## The volume per atom and degree of spin polarisation near the Fermi level of crystals of three elements, as calculated

Here are 10 crystals of three elements with their volume per atom and degree of spin polarisation near the Fermi level, calculated with PBEsol using the unnamed plane-wave code. Keep in mind that the mean atomic mass comes from the formula, not from the calculations.

| crystal | volume per atom (Å³) | degree of spin polarisation (%) | mean atomic mass (u) |
|---|---|---|---|
| MgCrO2 (R-3m) | 9.03 | 26.72 | 27.07 |
| TiV3O6 (R3) | 9.68 | 38.23 | 29.67 |
| MgCuO2 (P-6m2) | 10.80 | 20.82 | 29.96 |
| FeCo3B4 (Pm) | 7.60 | 3.52 | 34.49 |
| CdCo3O4 (Pm) | 11.88 | 74.47 | 44.15 |
| BaRuO3 (cubic perovskite) | 12.52 | 4.24 | 57.28 |
| InFe3Cu4 (Pmmm) | 12.37 | 69.41 | 67.07 |
| Fe2CoPd (P4/mmm) | 12.11 | 65.94 | 69.26 |
| Co3Pt3Mo2 (Pmmm) | 13.18 | 18.38 | 119.24 |
| TaRu2W (Heusler) | 15.10 | 5.08 | 141.73 |

Between the degree of spin polarisation near the Fermi level and the mean atomic mass there is no clear connection in these results. Looking at degree of spin polarisation near the Fermi level, CdCo3O4 comes out highest at 74.47 % and FeCo3B4 lowest at 3.52 %.